## Computed gap between filled and empty levels and maximum atomic spin moment for a set of point defects in crystals that contain vanadium

For 13 point defects in crystals that contain vanadium, the gap between filled and empty levels and maximum atomic spin moment were computed with PBE. The program used was CP2K. The table summarises the results. Before these calculations were made, the structures were relaxed with PBEsol.

```
crystal    crystal structure                                                                defect  gap between filled and empty levels (eV)  max. spin moment of an atom (μB)
Ta2NbVO10                 Pm                                                                  5% N                                      1.07                               0.8
VZn2AsO7                  Cm                                             N-doped, cell of 33 atoms                                      0.62                               0.8
NbVO5                     Cc                                            Cl-doped, cell of 28 atoms                                      0.48                               0.8
LiVO3                    R-3                                                              12.5% Pb                                      0.44                               0.7
Na3VO4                 I-42m   Mo-doped, +2.4% biaxial strain in the (001) plane, cell of 32 atoms                                      0.39                               0.8
CaV2O6                  C2/m                                      H interstitial, cell of 28 atoms                                      0.28                               0.8
Hf2TiVO8                  Pm                             O vacancy (site 6 of 8), cell of 23 atoms                                      0.22                               1.1
LiMgVO4                 Cmcm                                            Pt-doped, cell of 28 atoms                                      0.22                               0.3
V2Pb3O8                   C2                                            Al-doped, cell of 26 atoms                                      0.00                               0.4
Mg3VN3                  Cmcm                                             S-doped, cell of 28 atoms                                      0.00                               0.9
VSeO4                 P2_1/c                                                              6.25% Cl                                      0.00                               1.5
V2AuSbO7                  C2                                                              16.7% Ti                                      0.00                               0.4
VF2                   rutile  F vacancy, +0.5% biaxial strain in the (001) plane, cell of 23 atoms                                      0.00                               3.4
```

If we compare maximum atomic spin moment and gap between filled and empty levels, no consistent pattern emerges in this set.